**Computed density, transverse speed of sound, longitudinal speed of sound and Young's modulus of crystals that contain strontium**

This data set lists the density, transverse speed of sound, longitudinal speed of sound and Young's modulus of 6 crystals that contain strontium, all calculated with PBE in VASP.

```
crystal            density (g/cm³)  transverse speed of sound (km/s)  longitudinal speed of sound (km/s)  Young's modulus (GPa)
SrTi2SnO6 (Fm-3m)            5.386                              4.23                               7.465                    243
SrZnSi3 (I4mm)               4.012                              2.84                               5.210                     83
Sr6SnPbO2 (Fm-3m)            5.233                              2.58                               4.128                     82
SrS (rock salt)              3.569                              3.01                               5.073                     79
Sr2CaMgC4O12 (Pm)            3.278                              2.85                               5.634                     71
Sr4H4BrCl3 (I4mm)            3.638                              2.38                               4.189                     52
```

The density ranges from 3.278 g/cm³ for Sr2CaMgC4O12 to 5.386 g/cm³ for SrTi2SnO6. In most cases, a crystal whose density is higher also has a Young's modulus that is higher, although there are exceptions. Compare Sr6SnPbO2 with SrZnSi3. Although Sr6SnPbO2 has the higher density (5.233 g/cm³, against 4.012 g/cm³ for SrZnSi3), its Young's modulus of 82 GPa is lower than the 83 GPa of SrZnSi3. Averaged over the 3 crystals that contain oxygen, the density is 4.632 g/cm³. For the remaining crystals the mean is 3.740 g/cm³.

The densities here are likely slightly too low, since PBE usually gives volumes slightly larger than measured.